For 10 crystals of two elements, maximum instantaneous d-shell moments were calculated with PBEsol+DMFT, using w2dynamics. The results are collected below. The crystal structures had been relaxed with r2SCAN+D3(BJ) before these calculations. DMFT describes the paramagnet at 600 K. Unlike the other values, the mean atomic mass comes directly from the formula.

```
crystal  structure  max. instantaneous moment of a d shell (μB)  mean atomic mass (u)
V2O5        P2_1/m                                        1.463                    26
NiO2     CdI2 type                                        1.198                    30
TiS2      P6_3/mmc                                        1.453                    37
TiS2           R3m                                        1.454                    37
PdO2     CdI2 type                                        1.117                    46
NbS2          Cmcm                                        1.689                    52
TiSe2          R3m                                        1.471                    69
MoSe2     P6_3/mmc                                        1.756                    85
MoSe2          R3m                                        1.755                    85
NbTe2          R3m                                        1.760                   116
```

Most crystals with a higher mean atomic mass also have a larger maximum instantaneous d-shell moment, with some exceptions. The trend does not always hold. PdO2 has a higher mean atomic mass than V2O5 (46 u against 26 u), yet its maximum instantaneous d-shell moment is smaller: 1.117 μB compared with 1.463 μB. NbTe2 and PdO2 mark the two ends of the range in maximum instantaneous d-shell moment, with 1.760 μB and 1.117 μB. Splitting the table by whether the crystals contain oxygen gives a mean maximum instantaneous d-shell moment of 1.259 μB for those 3 and 1.620 μB for the others.